Calculated values of Debye temperature and Young's modulus are given below for 13 crystals of three elements. All calculations were performed with PBE in Quantum ESPRESSO 7.5.

| crystal | structure | elastic Debye temperature (K) | Young's modulus (GPa) |
|---|---|---|---|
| CsTlI2 | P-3m1 | 86.92 | 12 |
| Cs2CdCl4 | I4/mmm | 144.80 | 19 |
| HgCdSe2 | P-4m2 | 158.47 | 38 |
| Li4BrCl3 | Pm-3m | 349.96 | 47 |
| CaPbTe2 | P4/mmm | 195.06 | 56 |
| SnPbTe2 | P4/mmm | 193.61 | 63 |
| Pb2SeS | P4/mmm | 207.21 | 70 |
| MnPtSb | half-Heusler | 208.77 | 80 |
| YTaO4 | I4_1/amd | 341.69 | 106 |
| GaBP2 | P-4m2 | 612.05 | 196 |
| PbTiO3 | cubic perovskite | 480.15 | 231 |
| Mg4ZnO5 | I4/m | 775.93 | 256 |
| Li2HfN2 | P-3m1 | 612.36 | 275 |

The highest Young's modulus in the table is found for Li2HfN2 (275 GPa), the lowest for CsTlI2 (12 GPa). Where the Debye temperature is higher, the Young's modulus is usually higher too. An exception is seen for Li4BrCl3 and Pb2SeS: Li4BrCl3 has the higher Debye temperature of the two (349.96 K against 207.21 K), yet its Young's modulus is lower (47 GPa against 70 GPa). A mean Young's modulus of 198 GPa is found for the 3 crystals that contain oxygen. For the others, the mean is 86 GPa.